The table lists the maximum shift of a host atom and defect formation energy of 7 point defects in crystals that contain indium, calculated with SevenNet-0+D3(BJ) in SevenNet.

| crystal | crystal structure | defect | max. shift of a host atom (Å) | defect formation energy (eV) |
|---|---|---|---|---|
| AlInHgTe4 | I-4 | Al-on-In antisite, cell of 35 atoms | 0.2 | −0.22 |
| Ga3InSe3S | P3m1 | S-on-Se antisite (site 1 of 3), cell of 32 atoms | 0.0 | −0.23 |
| AlInP2 | P-4m2 | Cu interstitial, cell of 33 atoms | 0.1 | 1.03 |
| GaInAsP | R3m | P vacancy, cell of 27 atoms | 0.5 | 1.55 |
| In3As2P | I-4m2 | As interstitial, −1.5% biaxial strain in the (001) plane, cell of 31 atoms | 1.2 | 2.03 |
| In6As5P | Cm | As vacancy (site 2 of 5), cell of 35 atoms | 0.6 | 1.35 |
| AlInAsP | R3m | As interstitial, cell of 33 atoms | 0.8 | 1.96 |

The maximum shift of a host atom ranges from 0.0 Å for the S-on-Se antisite in Ga3InSe3S to 1.2 Å for the As interstitial in In3As2P. A larger maximum shift of a host atom is, for the most part, accompanied by a higher defect formation energy. The tendency does not hold for the Al-on-In antisite in AlInHgTe4 and the Cu interstitial in AlInP2. Although the Al-on-In antisite in AlInHgTe4 has a larger maximum shift of a host atom (0.2 Å, against 0.1 Å for the Cu interstitial in AlInP2), its defect formation energy of −0.22 eV is lower than the 1.03 eV of the Cu interstitial in AlInP2. For the 4 crystals that contain arsenic, the maximum shift of a host atom averages 0.8 Å. The remaining crystals average 0.1 Å.

All defects are neutral, and their energies refer to atoms exchanged with the pure elements.